Crystals that contain silicon: minimum direct gap and maximum zone-centre phonon frequency without LO shift

Using GPAW and rSCAN, we calculated the minimum direct gap and maximum zone-centre phonon frequency without LO shift of 6 crystals that contain silicon, and the table that follows lists them for each crystal.

```
crystal    structure  minimum direct gap (eV)  max. phonon at Γ, no LO shift (cm⁻¹)
Si3Ge5         P-43m                      0.8                                 411.4
SiGe        wurtzite                      0.8                                 415.9
SiGe            Pmma                      0.8                                 486.9
Si3C5          P-43m                      1.8                                 916.9
SiC         wurtzite                      4.5                                 848.5
SiC      zinc blende                      5.1                                 799.6
```

The 3 crystals that contain carbon have a mean minimum direct gap of 3.8 eV, while the others average 0.8 eV. If you plot the maximum zone-centre phonon frequency without LO shift against the minimum direct gap, most points follow a rising trend, so a larger minimum direct gap usually means a higher maximum zone-centre phonon frequency without LO shift. You can see an exception in SiC (zinc blende) and Si3C5: SiC (zinc blende) has the larger minimum direct gap of the two, 5.1 eV compared with 1.8 eV, and still its maximum zone-centre phonon frequency without LO shift (799.6 cm⁻¹) is lower than that of Si3C5 (916.9 cm⁻¹).